### Calculated values: formation energy and minimum direct gap of crystals of space group P3m1 that contain sulfur

We calculated the formation energy and minimum direct gap of 10 crystals of space group P3m1 that contain sulfur with PBEsol in VASP 6.6.1. The table collects the results. Mean atomic masses are taken from the formulas, not from the calculations.

<table>
<tr><th>crystal</th><th>formation energy (eV/atom)</th><th>minimum direct gap (eV)</th><th>mean atomic mass (u)</th></tr>
<tr><td>BaZrS3</td><td>-1.64</td><td>1.5</td><td>64.95</td></tr>
<tr><td>Mg3HgSeS3</td><td>-1.05</td><td>1.2</td><td>56.08</td></tr>
<tr><td>Mg4Hg2SeS5</td><td>-0.99</td><td>0.4</td><td>61.47</td></tr>
<tr><td>Mg2Cd2SeS3</td><td>-0.97</td><td>1.7</td><td>56.07</td></tr>
<tr><td>ZnBe3Se2S2</td><td>-0.86</td><td>3.2</td><td>39.31</td></tr>
<tr><td>Zn5SnS6</td><td>-0.68</td><td>0.8</td><td>53.16</td></tr>
<tr><td>Be7HgTe2S6</td><td>-0.67</td><td>0.7</td><td>44.45</td></tr>
<tr><td>MgHg2S3</td><td>-0.58</td><td>0.2</td><td>86.94</td></tr>
<tr><td>MgCd2Hg3S6</td><td>-0.53</td><td>0.2</td><td>86.94</td></tr>
<tr><td>ZnCd2Te2S</td><td>-0.43</td><td>0.2</td><td>96.24</td></tr>
</table>

- The crystals with a larger minimum direct gap mostly have a lower mean atomic mass.
- Against this tendency, BaZrS3 has a larger minimum direct gap than Be7HgTe2S6 (1.5 eV and 0.7 eV) and still a higher mean atomic mass (64.95 u and 44.45 u).
- The mean minimum direct gap is 1.6 eV for the 4 crystals that contain selenium and 0.6 eV for the others.